## A table of maximum atomic spin moment, formation energy and volume per atom for crystals that contain manganese

This table gives calculated values of maximum atomic spin moment, formation energy and volume per atom for 11 crystals that contain manganese. The calculations were done with PBE in VASP 6.6.1. The mean atomic mass is fixed by the formula alone, so it does not depend on the calculations.

```
crystal        structure  max. spin moment of an atom (μB)  formation energy (eV/atom)  volume per atom (Å³)  mean atomic mass (u)
LiMnPO4             Fdd2                              4.50                      -2.093                  11.0                    22
MnFeP2O6              R3                              4.33                      -1.561                  15.5                    27
Mg3MnFe2           Fd-3m                              2.67                       0.077                  16.2                    40
MnMo3C3             Cmcm                              1.62                       0.135                  10.5                    54
MnCo           CsCl type                              2.85                      -0.035                  11.6                    57
BaMn9Ge4          I4/mcm                              2.12                      -0.069                  14.3                    66
Ba2CaMnP3           Cmce                              2.86                      -0.908                  27.8                    66
Hf4Mn7Si6          Im-3m                              2.09                      -0.524                  14.3                    75
Mn2Ga7Cd3           C2/m                              1.53                      -0.023                  19.2                    78
La4MnFeRu2Si4      I-42m                              2.30                      -0.652                  21.0                    82
ScMnPt              Amm2                              3.52                      -0.645                  17.8                    98
```

There is a tendency here: the higher the formation energy, the smaller the maximum atomic spin moment. It does not hold for every pair. Compare Mg3MnFe2 with Hf4Mn7Si6. Although Mg3MnFe2 has the higher formation energy of the two (0.077 eV/atom and -0.524 eV/atom), its maximum atomic spin moment of 2.67 μB is larger than the 2.09 μB of Hf4Mn7Si6. The formation energy of La4MnFeRu2Si4 is -0.652 eV/atom, very close to the -0.645 eV/atom of ScMnPt. Their maximum atomic spin moment, on the other hand, is quite different, at 2.30 μB and 3.52 μB. Averaged over the 3 crystals that contain phosphorus, the maximum atomic spin moment is 3.90 μB, compared with 2.34 μB for the remaining crystals. The largest maximum atomic spin moment in this table is that of LiMnPO4, 4.50 μB, while the smallest is that of Mn2Ga7Cd3, 1.53 μB.